Calculated density and mean nearest-neighbour distance for crystals that contain silicon

This page collects the calculated density and mean nearest-neighbour distance of 8 crystals that contain silicon, obtained with PET-OMAD-S+D3(BJ) in UPET 0.3.1. The mean atomic mass column is derived from the formula, not computed.

```
crystal     structure  density (g/cm³)  mean nearest-neighbour distance (Å)  mean atomic mass (u)
Si7GeC8            Pm             3.66                                 1.88                    23
HfTiSi4C6        P3m1             4.97                                 1.91                    34
SiO2             C2/c             2.40                                 1.61                    20
ZnCu2SiSe4      I-42m             5.55                                 2.33                    67
Cr2MoSi6         C222             5.76                                 2.44                    41
ZrSi5N8            Pm             3.61                                 1.75                    25
SiGeO4         P2_1/c             5.36                                 1.78                    27
SiGePbN4           Pm             6.85                                 1.87                    52
```

At 2.44 Å, the mean nearest-neighbour distance of Cr2MoSi6 is the largest in the table. At 1.61 Å, that of SiO2 is the smallest. A higher mean atomic mass tends to go with a larger mean nearest-neighbour distance. Not all crystals follow this. SiGeO4 has a higher mean atomic mass than Si7GeC8 (27 u against 23 u) but a smaller mean nearest-neighbour distance (1.78 Å against 1.88 Å). SiGePbN4 also deviates. Its mean atomic mass of 52 u is higher than the 34 u of HfTiSi4C6, but its mean nearest-neighbour distance of 1.87 Å is smaller than the 1.91 Å of HfTiSi4C6.